## Table of distance to the site's neighbours, substitution energy, density of states near the Fermi level and change in volume per atom for hafnium-doped crystals

Calculations with PBEsol in GPAW provide the distance to the site's neighbours, substitution energy, density of states near the Fermi level and change in volume per atom of 20 hafnium-doped crystals, which are given in the table below.

```
crystal   crystal structure                                                                defect  mean distance to neighbours (Å)  substitution energy (eV)  DOS within 0.4 eV of the Fermi level (states/eV per atom)  change in volume (%)
TaNbCo4               F-43m                                            Hf-doped, cell of 24 atoms                             2.82                     −0.40                                                      1.432                  0.82
Ta                      bcc                                            Hf-doped, cell of 32 atoms                             2.89                      0.38                                                      1.300                  0.54
Ti                      hcp  Hf-doped, +1.6% biaxial strain in the (0001) plane, cell of 36 atoms                             2.93                      0.10                                                      1.212                  0.51
TaNbCo6              P4/mmm                                            Hf-doped, cell of 32 atoms                             2.58                      0.12                                                      1.105                  0.61
Ti2Cu                I4/mmm                                            Hf-doped, cell of 27 atoms                             2.86                      0.08                                                      0.759                  1.26
TiSi                   Cmmm                                            Hf-doped, cell of 32 atoms                             2.79                      0.32                                                      0.593                  1.38
ZrCo2Si2             I4/mmm                                            Hf-doped, cell of 25 atoms                             2.95                      0.29                                                      0.567                 −0.23
Ti2PbC             P6_3/mmc                                            Hf-doped, cell of 32 atoms                             2.22                      0.05                                                      0.527                  1.11
SrAg2                  Imma                                            Hf-doped, cell of 24 atoms                             3.40                      2.26                                                      0.526                 −3.38
TiAlCu2             Heusler                                            Hf-doped, cell of 32 atoms                             2.65                     −0.02                                                      0.448                  1.23
LiGa3            Cu3Au type                                            Hf-doped, cell of 32 atoms                             2.89                     −0.70                                                      0.349                 −0.07
MnB2                 P6/mmm                                            Hf-doped, cell of 24 atoms                             2.35                     −0.89                                                      0.343                  4.71
ZnCu                   R-3m   Hf-doped, +1.5% biaxial strain in the (111) plane, cell of 32 atoms                             2.65                      0.65                                                      0.339                  1.28
Au                      bcc                                            Hf-doped, cell of 32 atoms                             2.83                     −1.83                                                      0.281                  0.39
TaSiAs               P4/nmm                                            Hf-doped, cell of 24 atoms                             2.71                     −0.64                                                      0.245                  1.01
WSiGe                  I4mm                                            Hf-doped, cell of 27 atoms                             2.71                     −0.50                                                      0.245                  1.73
TaAl3                I4/mmm                                            Hf-doped, cell of 36 atoms                             2.84                     −0.27                                                      0.211                  0.90
TiBe12               I4/mmm                                            Hf-doped, cell of 52 atoms                             2.71                     −0.09                                                      0.199                  1.14
TiC               rock salt                                            Hf-doped, cell of 32 atoms                             2.21                      0.28                                                      0.159                  1.65
YNbB4                  Pmmm                                            Hf-doped, cell of 24 atoms                             2.53                     −0.63                                                      0.137                  1.19
```

In general, a larger distance to the site's neighbours goes together with a smaller change in volume per atom. Not every pair follows this pattern. For Hf-doped Ti2Cu the distance to the site's neighbours is 2.86 Å and for Hf-doped TaNbCo6 it is 2.58 Å, so Hf-doped Ti2Cu has the larger distance to the site's neighbours, yet the change in volume per atom of Hf-doped Ti2Cu, 1.26 %, is larger than the 0.61 % of Hf-doped TaNbCo6. Comparing Hf-doped WSiGe with Hf-doped Ti2PbC yields one more exception: the distance to the site's neighbours is larger for Hf-doped WSiGe (2.71 Å) than for Hf-doped Ti2PbC (2.22 Å), but the change in volume per atom of Hf-doped WSiGe (1.73 %) is larger than that of Hf-doped Ti2PbC (1.11 %). The change in volume per atom is largest for Hf-doped MnB2, at 4.71 %, and smallest for Hf-doped SrAg2, at −3.38 %.

The energies listed are for neutral defects, where atoms are exchanged with the pure elements.